The table below lists the band gap and electron affinity of 15 films with (100) faces that contain oxygen, all calculated with r2SCAN+rVV10 in VASP 6.6.1. The crystal structures were relaxed beforehand with PBE, not with the method used for these values.

| crystal | crystal structure | film | band gap (eV) | electron affinity (eV) |
|---|---|---|---|---|
| SnO2(100) | – | 7 Å, O at the surface | 1.921 | 6.5 |
| TiSiO4(100) | Cmmm | 12.6 Å | 1.764 | 6.2 |
| Ti2SO3(100) | – | 9 Å, S at the surface | 0.351 | 6.2 |
| Sn3S2O4(100) | – | 7 Å, S at the surface | 0.609 | 5.8 |
| SnSiO4(100) | – | 9 Å, O at the surface | 2.368 | 5.4 |
| TiO2(100) | – | 9 Å, O at the surface | 2.792 | 5.3 |
| SiSnSeO3(100) | – | 9 Å, Se at the surface | 0.552 | 4.8 |
| AlNO4(100) | I-4 | 9.2 Å | 3.130 | 4.6 |
| HfSnO4(100) | C2/m | 10.5 Å | 2.095 | 4.2 |
| NbVO4(100) | Imm2 | 4.0 Å | 0.964 | 3.8 |
| ZrGeO4(100) | I-4m2 | 7.7 Å | 3.207 | 3.7 |
| Al2O3(100) | C2/m | 17.4 Å | 4.911 | 2.3 |
| ZrO2(100) | P4_2/nmc | 5.4 Å | 3.111 | 2.1 |
| HfO2(100) | P4_2/nmc | 9.0 Å | 3.565 | 1.7 |
| Sr2MgB2O6(100) | C2/m | 12.0 Å | 3.899 | 0.8 |

- There is a general tendency for the electron affinity to be smaller when the band gap is larger, but it is a tendency, not a strict rule.
- Compare SnO2(100) with SiSnSeO3(100). Although SnO2(100) has the larger band gap, 1.921 eV against 0.552 eV, its electron affinity of 6.5 eV is larger than that of SiSnSeO3(100), 4.8 eV.
- In this set, Al2O3(100) has the largest band gap, 4.911 eV, and Ti2SO3(100) the smallest, 0.351 eV.
- Compare AlNO4(100) and ZrO2(100). Their band gap is almost equal, 3.130 eV and 3.111 eV, while the electron affinity is 4.6 eV for AlNO4(100) and 2.1 eV for ZrO2(100).
- If you take the 5 entries that contain tin, their band gap averages 1.509 eV. For the others the average is 2.769 eV.